# Maximum atomic spin moment and band gap of crystals of space group R-3

The table below lists the maximum atomic spin moment and band gap of 11 crystals of space group R-3, calculated with AM05 in SIESTA. The structures were not relaxed in these runs. They had been relaxed earlier with PBE.

| crystal | max. spin moment of an atom (μB) | band gap (eV) |
|---|---|---|
| NiSnO3 | 1.548 | 0.356 |
| Sr2ScRuO6 | 1.717 | 0.000 |
| La2CrFeO6 | 3.818 | 0.000 |
| TiNiO3 | 1.499 | 0.571 |
| MgCoO3 | 0.737 | 0.000 |
| Sr2LaRuO6 | 1.885 | 0.160 |
| VInB2O6 | 1.838 | 0.000 |
| MgCuO3 | 0.353 | 0.000 |
| Sr2YRuO6 | 1.849 | 0.000 |
| MgMnO3 | 2.768 | 1.283 |
| HfNiO3 | 1.551 | 0.804 |

The largest maximum atomic spin moment in the table belonged to La2CrFeO6, at 3.818 μB, and the smallest to MgCuO3, at 0.353 μB. Across these crystals, the band gap gave no useful indication of the maximum atomic spin moment. Replacing one element by the next one down its group raised the maximum atomic spin moment each time (Sr2ScRuO6 1.717 μB, Sr2YRuO6 1.849 μB, Sr2LaRuO6 1.885 μB).

Measured band gaps were usually larger than those obtained with AM05.